## Calculated surface energy, band gap and electron affinity of films that contain selenium

This table covers 8 films that contain selenium. For each, it gives the surface energy, band gap and electron affinity, calculated with PBE in Quantum ESPRESSO 7.5.

| crystal | crystal structure | film | surface energy (J/m²) | band gap (eV) | electron affinity (eV) |
|---|---|---|---|---|---|
| SnPb2SeS2(010) | Cm | 4.3 Å | 0.14 | 1.450 | 3.2 |
| Zn5Te3Se2(11-20) | R3m | 4.3 Å | 0.18 | 2.334 | 3.2 |
| SnPbSeS(11-20) | R3m | 8.5 Å | 0.18 | 1.063 | 3.5 |
| Bi2Se3(001) | Pnma | 11.4 Å | 0.19 | 1.295 | 4.2 |
| Zn3Se2S(10-10) | P6_3mc | 3.4 Å | 0.22 | 2.284 | 3.4 |
| MnCdSe2(11-20) | R3m | 4.3 Å | 0.27 | 0.717 | 4.1 |
| La4Se3N2(100) | Pnnm | 7.2 Å | 0.59 | 1.383 | 3.6 |
| PtSnSe(001) | P2_13 | 12.7 Å | 0.74 | 0.421 | 4.6 |

The largest band gap in the table belongs to Zn5Te3Se2(11-20) (2.334 eV). The smallest band gap belongs to PtSnSe(001) (0.421 eV). Band gap and electron affinity mostly run in opposite directions. A larger band gap usually comes with a smaller electron affinity. Compare Bi2Se3(001) with SnPbSeS(11-20). The band gap of Bi2Se3(001) is larger, at 1.295 eV against 1.063 eV. But its electron affinity is larger, at 4.2 eV against 3.5 eV. The 3 crystals that contain tin have a mean band gap of 0.978 eV. The others have a mean of 1.603 eV.